**A table of mean nearest-neighbour distance and density of states near the Fermi level for crystals that contain ruthenium**

Collected here are the mean nearest-neighbour distance and density of states near the Fermi level of 9 crystals that contain ruthenium, as obtained from PBEsol calculations in SIESTA.

```
crystal            mean nearest-neighbour distance (Å)  DOS within 0.2 eV of the Fermi level (states/eV per atom)
CaRu2Ge2 (I4/mmm)                               2.5981                                                        0.5
TaNbRu2 (Pmmm)                                  2.7260                                                        1.1
YRu2P2 (I4/mmm)                                 2.4891                                                        0.4
RhRu (C2)                                       2.6406                                                        0.9
RuWMo2 (Heusler)                                2.6985                                                        1.3
RuW3 (P2/m)                                     2.6819                                                        0.8
Ti2NiRuSi2 (R-3m)                               2.4251                                                        0.5
Ru6WMo (P-6m2)                                  2.6733                                                        1.0
RuS2 (rutile)                                   2.3098                                                        0.4
```

- A tendency can be seen for the mean nearest-neighbour distance to be larger in crystals whose density of states near the Fermi level is higher.
- RhRu and RuW3 run against this tendency: the density of states near the Fermi level of RhRu is higher (0.9 states/eV per atom against 0.8 states/eV per atom), yet its mean nearest-neighbour distance is smaller (2.6406 Å against 2.6819 Å).
- Taken on their own, the 3 crystals that contain tungsten give a mean density of states near the Fermi level of 1.0 states/eV per atom, against 0.6 states/eV per atom for the rest.